**Young's modulus and volume per atom in a set of crystals that contain oxygen**

For 10 crystals that contain oxygen, the Young's modulus and volume per atom given below were calculated with rigid-ion Morse using LAMMPS.

```
crystal	structure	Young's modulus (GPa)	volume per atom (Å³)
Mg3Zn2O5	R-3m	263.8	9.33
Ba3ZrTiSnO9	Amm2	237.8	13.87
Mg2Zn2CoO5	Imm2	260.9	9.34
ZrGe3O8	Cmmm	381.9	10.23
Mg3ZnO4	P-43m	88.1	12.00
TiSiSn2O8	Cmm2	328.3	10.63
SiO2	C2	51.0	17.85
Ba3SrZr2Sn2O12	I4mm	246.0	14.31
MgO	Pm-3n	56.8	15.01
Ba2ZrGeO6	P4/mmm	268.5	13.47
```

Of all entries, ZrGe3O8 has the highest Young's modulus (381.9 GPa) and SiO2 has the lowest (51.0 GPa). Crystals with a higher Young's modulus mostly have a smaller volume per atom. The tendency does not hold for ZrGe3O8 and Mg3Zn2O5. Although ZrGe3O8 has the higher Young's modulus, 381.9 GPa compared with 263.8 GPa, its volume per atom of 10.23 Å³ is larger than the 9.33 Å³ of Mg3Zn2O5. Another exception is TiSiSn2O8 compared with Mg2Zn2CoO5. Although TiSiSn2O8 has the higher Young's modulus, 328.3 GPa against 260.9 GPa for Mg2Zn2CoO5, it has a larger volume per atom: 10.63 Å³ against 9.34 Å³. Averaged over the 4 crystals that contain zirconium, the Young's modulus is 283.6 GPa. For the remaining crystals the mean is 174.8 GPa.